### Films with (001) faces that contain carbon: work function, mean nearest-neighbour distance, surface energy and density of states near the Fermi level

Here we list work function, mean nearest-neighbour distance, surface energy and density of states near the Fermi level for 9 films with (001) faces that contain carbon. The calculations used r2SCAN and were run in VASP.

```
crystal        crystal structure    film  work function (eV)  mean nearest-neighbour distance (Å)  surface energy (J/m²)  DOS within 0.2 eV of the Fermi level (states/eV per atom)
Hf2NbC3(001)              I4/mmm   6.8 Å                 3.5                                 2.23                   1.85                                                      0.240
TaC(001)               rock salt   8.9 Å                 3.5                                 2.13                   1.67                                                      0.274
Hf2TaC3(001)                Immm  14.5 Å                 3.2                                 2.22                   3.61                                                      0.298
HfTa2C3(001)              I4/mmm  20.2 Å                 3.5                                 2.20                   1.73                                                      0.307
Ta2NbC3(001)                Cmcm   4.4 Å                 3.2                                 2.14                   1.77                                                      0.325
Zr2TaC2N(001)             I4/mmm  13.7 Å                 2.9                                 2.20                   1.78                                                      0.328
ZrTa2C3(001)              I4/mmm  13.5 Å                 3.7                                 2.20                   1.75                                                      0.330
Ti3CN2(001)               I4/mmm  12.7 Å                 2.9                                 2.09                   1.30                                                      0.351
PaC2(001)                 I4/mmm  12.2 Å                 4.5                                 1.68                   1.69                                                      0.901
```

The highest density of states near the Fermi level belongs to PaC2(001) (0.901 states/eV per atom). The lowest density of states near the Fermi level belongs to Hf2NbC3(001) (0.240 states/eV per atom). As a rule of thumb, a higher density of states near the Fermi level comes with a smaller mean nearest-neighbour distance in this table. Some crystals do not follow it. One exception is Zr2TaC2N(001). It has a higher density of states near the Fermi level than TaC(001) (0.328 states/eV per atom against 0.274 states/eV per atom), but its mean nearest-neighbour distance is larger (2.20 Å against 2.13 Å). Likewise, ZrTa2C3(001) has a higher density of states near the Fermi level than Ta2NbC3(001), 0.330 states/eV per atom against 0.325 states/eV per atom, but a larger mean nearest-neighbour distance, 2.20 Å against 2.14 Å. 6 crystals in the table contain tantalum. Their mean density of states near the Fermi level is 0.310 states/eV per atom, against 0.497 states/eV per atom for the rest.